# A table of bulk modulus and Young's modulus for crystals of space group Cm

Below are the bulk modulus and Young's modulus of 8 crystals of space group Cm. Each value comes from a MACE-MPA-0 calculation carried out in MACE 0.3.16.

```json
[
  {"crystal": "AlIn6As7", "bulk modulus (GPa)": 55, "Young's modulus (GPa)": 58},
  {"crystal": "ZrTaNbN3", "bulk modulus (GPa)": 310, "Young's modulus (GPa)": 406},
  {"crystal": "Si4GeSn", "bulk modulus (GPa)": 59, "Young's modulus (GPa)": 72},
  {"crystal": "NbVN2", "bulk modulus (GPa)": 316, "Young's modulus (GPa)": 333},
  {"crystal": "MgSn5O6", "bulk modulus (GPa)": 41, "Young's modulus (GPa)": 35},
  {"crystal": "In5As4P", "bulk modulus (GPa)": 56, "Young's modulus (GPa)": 59},
  {"crystal": "GaIn4Sb2As3", "bulk modulus (GPa)": 46, "Young's modulus (GPa)": 52},
  {"crystal": "MgSnS3", "bulk modulus (GPa)": 49, "Young's modulus (GPa)": 55}
]
```

Crystals with a higher bulk modulus tend to have a higher Young's modulus as well. NbVN2 and ZrTaNbN3 provide a counterexample. The bulk modulus of NbVN2 is higher (316 GPa against 310 GPa), but the Young's modulus of NbVN2 is lower (333 GPa against 406 GPa). The 3 crystals that contain tin have a mean Young's modulus of 54 GPa, against 182 GPa for the others. The Young's modulus ranges from 35 GPa for MgSn5O6 up to 406 GPa for ZrTaNbN3.